For 14 films with (001) faces, the ionisation energy, electron affinity and minimum direct gap were calculated with LDA using VASP 6.6.1, and the results are given below. These calculations start from structures relaxed with another method, PBE.

| crystal | crystal structure | film | ionisation energy (eV) | electron affinity (eV) | minimum direct gap (eV) |
|---|---|---|---|---|---|
| Sn(001) | diamond | 10.0 Å, H-capped | 4.990 | 4.6 | 0.39 |
| Sc4InN5(001) | I4/m | 4.5 Å | 4.266 | 2.9 | 1.37 |
| BiSeCl(001) | Pnma | 7.8 Å | 6.273 | 4.6 | 1.73 |
| Ge(001) | diamond | 4.3 Å, H-capped | 5.600 | 3.8 | 1.85 |
| AgCl(001) | rock salt | 11.2 Å | 5.920 | 5.0 | 2.02 |
| MgGeO3(001) | C2/m | 17.8 Å | 7.336 | 5.0 | 2.40 |
| HfTiO4(001) | P2_1/c | 10.4 Å | 6.902 | 4.4 | 2.54 |
| TiO2(001) | C2/m | 12.7 Å | 7.276 | 4.9 | 2.69 |
| ScTaO4(001) | P2/c | 7.7 Å | 6.836 | 4.0 | 2.87 |
| Ca3Pb2Br10(001) | – | 11 Å, Pb at the surface | 6.379 | 3.5 | 3.00 |
| Sr2Ca3Br10(001) | – | 11 Å, Sr at the surface | 6.206 | 2.3 | 3.90 |
| CaBr2(001) | – | 11 Å, Ca at the surface | 6.570 | 2.6 | 4.00 |
| ZrSiO4(001) | I4_1/a | 5.3 Å | 7.694 | 3.7 | 4.03 |
| LaNbO4(001) | I4_1/a | 5.9 Å | 7.128 | 3.1 | 4.13 |

The minimum direct gap ranges from 0.39 eV for Sn(001) to 4.13 eV for LaNbO4(001). The minimum direct gap generally follows the ionisation energy: a higher ionisation energy mostly comes with a larger minimum direct gap.

MgGeO3(001) has a higher ionisation energy than Sr2Ca3Br10(001) (7.336 eV against 6.206 eV), yet its minimum direct gap is smaller: 2.40 eV against 3.90 eV. A further exception is TiO2(001), which has a higher ionisation energy than CaBr2(001) (7.276 eV against 6.570 eV) but a smaller minimum direct gap (2.69 eV against 4.00 eV). Almost the same ionisation energy (6.273 eV for BiSeCl(001), 6.206 eV for Sr2Ca3Br10(001)) goes with a clearly different minimum direct gap (1.73 eV against 3.90 eV). Averaged over the 3 crystals that contain calcium, the minimum direct gap is 3.63 eV, compared with 2.37 eV for the rest.